For 16 crystals with the zinc-blende structure, we calculated the band gaps with PBEsol, using the unnamed plane-wave code, and gathered the results in the table. Mean atomic masses need no calculations of this kind, since the formula fixes them.

| crystal | band gap (eV) | mean atomic mass (u) |
|---|---|---|
| LiF | 7.7 | 13.0 |
| KH | 3.5 | 20.1 |
| NaF | 5.5 | 21.0 |
| KF | 5.3 | 29.0 |
| KCl | 4.8 | 37.3 |
| ZrN | 0.0 | 52.6 |
| CsH | 2.7 | 67.0 |
| RbBr | 4.2 | 82.7 |
| NbAs | 0.0 | 83.9 |
| MnSb | 0.0 | 88.3 |
| LuN | 2.2 | 94.5 |
| ReP | 0.0 | 108.6 |
| HgS | 0.0 | 116.3 |
| InSb | 0.0 | 118.3 |
| PbSe | 0.5 | 143.1 |
| ReSb | 0.0 | 154.0 |

Look down the table and a trend appears: crystals whose mean atomic mass is higher usually have a band gap that is smaller. LuN and ZrN go against this trend. LuN has the higher mean atomic mass (94.5 u against 52.6 u), yet its band gap is larger, at 2.2 eV against 0.0 eV. Down the group, the band gap drops steadily: LiF 7.7 eV, NaF 5.5 eV, KF 5.3 eV. PBEsol typically underestimates band gaps compared with measurements.